We ran r2SCAN calculations in VASP 6.6.1 on 12 crystals that contain aluminium, and what you see in the table are the resulting minimum optical phonon frequency, effective electron mass and formation energy. The mean atomic mass isn't something we calculated. It follows directly from the formula.

| crystal | structure | min. optical phonon at Γ (cm⁻¹) | electron mass (mₑ) | formation energy (eV/atom) | mean atomic mass (u) |
|---|---|---|---|---|---|
| NbAlO4 | Cmmm | −79.4 | 0.92 | −2.969 | 31 |
| Al4SbAsP2 | P-42m | 97.4 | 0.24 | −0.538 | 46 |
| AlBP2 | P-4m2 | 204.5 | 0.44 | −0.342 | 25 |
| Al5As3P2 | R3m | 60.6 | 0.32 | −0.670 | 42 |
| GaAl3N4 | P-4m2 | 201.3 | 0.38 | −1.418 | 26 |
| TaAlO4 | Cmmm | 109.3 | 0.88 | −3.193 | 45 |
| Al2O3 | R3m | 235.3 | 0.38 | −3.266 | 20 |
| Al4AsP3 | Pmm2 | 107.4 | 0.31 | −0.715 | 34 |
| InAlN2 | Pmc2_1 | 98.5 | 0.20 | −0.870 | 42 |
| AlIn2SbAs2 | Imm2 | 48.8 | 0.04 | −0.355 | 88 |
| AlInAs2 | R3m | 59.5 | 0.08 | −0.487 | 73 |
| CaAlBiO | P6_3mc | 44.4 | 0.22 | −1.670 | 73 |

A crystal with a higher mean atomic mass here usually has a lower minimum optical phonon frequency, though it isn't a strict rule. Not every crystal fits, though. Al4SbAsP2 has a mean atomic mass of 46 u against 31 u for NbAlO4, but its minimum optical phonon frequency, at 97.4 cm⁻¹, is higher than the −79.4 cm⁻¹ of NbAlO4. For minimum optical phonon frequency, the two ends are Al2O3 at 235.3 cm⁻¹ and NbAlO4 at −79.4 cm⁻¹. In this table, a negative frequency stands for an imaginary one. An imaginary frequency tells us the structure is not stable in this form.